## Density of states near the Fermi level, work function and surface energy of films that contain silicon

For 14 films that contain silicon, the density of states near the Fermi level, work function and surface energy given below were obtained from PBE calculations performed with SIESTA.

| crystal | crystal structure | film | DOS within 0.2 eV of the Fermi level (states/eV per atom) | work function (eV) | surface energy (J/m²) |
|---|---|---|---|---|---|
| LaScSi(100) | I4/mmm | 4.3 Å | 1.270 | 1.74 | 1.120 |
| BaSi(100) | Cmcm | 7.6 Å | 0.790 | 1.94 | 0.945 |
| ZrVSi(100) | P4/nmm | 5.5 Å | 1.054 | 3.49 | 2.555 |
| TiSi2(100) | Fddd | 7.2 Å | 0.662 | 3.63 | 2.179 |
| Ti2SiSn(100) | Pmn2_1 | 7.6 Å | 0.766 | 3.82 | 1.413 |
| Ta2NbSi3Ge3(001) | C2 | 20.1 Å | 0.580 | 4.18 | 2.065 |
| TaSi2(100) | I4/mmm | 9.8 Å | 0.637 | 4.31 | 2.560 |
| NiSi(110) | Pnma | 8.4 Å | 0.349 | 4.45 | 1.997 |
| CoNiSi4(11-20) | R-3m | 3.8 Å | 0.504 | 4.48 | 1.530 |
| Ir2SiGe(100) | P2_1 | 14.5 Å | 0.319 | 4.52 | 1.109 |
| Co2NiSi6(100) | Immm | 7.6 Å | 0.546 | 4.83 | 1.661 |
| CoIrSi4(101) | P4/mmm | 12.8 Å | 0.350 | 4.93 | 1.179 |
| Si2GeC(11-20) | P3m1 | 5.3 Å | 0.534 | 4.97 | 1.061 |
| MoSi2C3(010) | Imm2 | 19.3 Å | 0.392 | 5.15 | 1.661 |

Among the crystals considered, MoSi2C3(010) has the largest work function (5.15 eV) and LaScSi(100) the smallest (1.74 eV). For most of the crystals, a larger work function goes together with a lower density of states near the Fermi level. An exception is Si2GeC(11-20): its work function (4.97 eV) is larger than that of NiSi(110) (4.45 eV), yet its density of states near the Fermi level (0.534 states/eV per atom) is higher than that of NiSi(110) (0.349 states/eV per atom). Another departure concerns MoSi2C3(010), whose work function of 5.15 eV exceeds the 4.52 eV of Ir2SiGe(100), while its density of states near the Fermi level of 0.392 states/eV per atom is higher than the 0.319 states/eV per atom obtained for Ir2SiGe(100).